The table lists work function, surface energy and mean nearest-neighbour distance for 8 films with (110) faces. All values were calculated with PBEsol in VASP 6.6.1.

| crystal | crystal structure | film | work function (eV) | surface energy (J/m²) | mean nearest-neighbour distance (Å) |
|---|---|---|---|---|---|
| CuAgO4(110) | Imma | 8.1 Å | 6.92 | 0.03 | 1.8273 |
| ZnCuO2(110) | Pmma | 3.9 Å | 5.20 | 0.43 | 1.9269 |
| NiCuSe2S2(110) | P2/m | 11.6 Å | 5.02 | 0.30 | 2.2667 |
| AlNi(110) | CsCl type | 8.1 Å | 4.84 | 1.80 | 2.4307 |
| FeNi(110) | P4/mmm | 7.0 Å | 4.71 | 2.77 | 2.4293 |
| Cu(110) | fcc | 3.8 Å | 4.54 | 1.90 | 2.4275 |
| TaNbC2(110) | P4/mmm | 4.5 Å | 3.44 | 1.93 | 2.1311 |
| ThS(110) | rock salt | 4.0 Å | 3.10 | 1.45 | 2.8134 |

Mostly, the work function is smaller in crystals whose surface energy is higher. The tendency does not always hold. For FeNi(110), the surface energy is higher than for ThS(110) (2.77 J/m² against 1.45 J/m²), and still its work function is larger (4.71 eV against 3.10 eV). FeNi(110) has the highest surface energy in the table, 2.77 J/m². CuAgO4(110) has the lowest, 0.03 J/m². Split the table into the 4 crystals that contain copper and the rest. The mean surface energy is 0.66 J/m² in the first group and 1.99 J/m² in the second.